For 18 crystals of three elements we calculated the formation energy and elastic constant C12 with MACE-MPA-0, using MACE, and the results are collected in the following table.

```
crystal           structure  formation energy (eV/atom)  C12 (GPa)
TaMoN2             P6_3/mmc                      -0.686        319
FeNi2Ru             Heusler                       0.228        222
TiTaGe               I4/mmm                      -0.467        163
BaSiO3     cubic perovskite                      -2.581        157
ScInO3             P6_3/mmc                      -2.660        145
Ta3GaRu2             P4/mmm                      -0.253        140
YGaN2                  R-3m                      -0.787        135
Fe6Ge2C               P-62m                      -0.004        133
TiAl2Rh              P4/mmm                      -0.648        119
HfNiGe         half-Heusler                      -0.717        109
TiRuO4               I4_1md                      -2.111         86
Ga2Cu3Ag3             P-6m2                       0.015         78
Al3NiAg                 R3m                      -0.066         78
CuAg2Sn3           P6_3/mmc                       0.021         57
AlCuTe2                 R3m                      -0.306         39
ZnHg2S3                P3m1                      -0.327         38
Zn2TeSe                 R3m                      -0.585         35
Sn4Se3S               Pm-3m                      -0.424         19
```

The formation energy spans from -2.660 eV/atom for ScInO3 to 0.228 eV/atom for FeNi2Ru. In this table the elastic constant C12 and the formation energy are not related in any clear way. Among the crystals that contain oxygen, 3 in all, the mean formation energy is -2.451 eV/atom, while the remaining crystals average -0.334 eV/atom.